Computed maximum zone-centre phonon frequency without LO shift and formation energy of crystals of space group R32

The table lists maximum zone-centre phonon frequency without LO shift and formation energy for 9 crystals of space group R32. All values were calculated with MACE-MPA-0+D3(BJ) in MACE 0.3.16.

| crystal | max. phonon at Γ, no LO shift (cm⁻¹) | formation energy (eV/atom) |
|---|---|---|
| SrAl2SnO6 | 776.3 | -2.6633 |
| SrHfAl2O6 | 799.0 | -3.2569 |
| LuScO3 | 615.7 | -3.8268 |
| SrSc2B2O7 | 1192.3 | -3.1402 |
| Y2TiGeO6 | 652.9 | -2.8161 |
| Na2NbNO6 | 1256.8 | -1.4971 |
| HfAl2PbO6 | 771.8 | -2.7812 |
| AlInSe3 | 270.6 | -0.6270 |
| Na2NbAsO6 | 848.4 | -1.7275 |

AlInSe3 has the highest formation energy in the table, at -0.6270 eV/atom. LuScO3 has the lowest, at -3.8268 eV/atom. No clear pattern links the formation energy to the maximum zone-centre phonon frequency without LO shift in this set. Calculations of this kind do not show whether all of these crystals can be made. Some exist only on paper.